Using VASP at the PBE+D3(BJ) level, we obtained the band gap and effective electron mass of 10 crystals that contain fluorine, as listed below. Prior to these calculations, all structures were relaxed with PBEsol. Only the mean atomic mass is derived from the formula, not from the calculations.

```
crystal           structure  band gap (eV)  mean atomic mass (u)  electron mass (mₑ)
KMgF3      cubic perovskite            7.3                 24.08                0.52
K2NaAlF6              Fm-3m            7.2                 24.22                0.54
SrCa2F6               P-3m1            7.2                 31.31                0.54
RbLiF2                 C2/c            6.5                 32.60                0.54
K2MgZnF6              Fm-3m            5.7                 28.19                0.53
RbSeCF3              P2_1/c            3.7                 38.91                0.48
Al4N3F3                  C2            3.0                 20.69                0.36
CsRbPb2F6            P4/mmm            2.8                 74.68                0.46
LiCd5O3F5               R3m            0.9                 50.86                0.26
SrCdSbF              P4/nmm            0.8                 85.20                0.20
```

A mean effective electron mass of 0.53 mₑ is found for the 3 crystals that contain potassium, and one of 0.41 mₑ for all others. There is a clear tendency for the band gap to be larger in crystals whose effective electron mass is larger. For RbLiF2 and KMgF3, the trend does not hold: the effective electron mass is 0.54 mₑ for RbLiF2 and 0.52 mₑ for KMgF3, whereas the band gap is 6.5 eV and 7.3 eV, respectively, so the band gap of RbLiF2 is smaller.

Not all of these crystals are necessarily accessible, since calculations of this kind do not address whether they can be made, and some exist only on paper.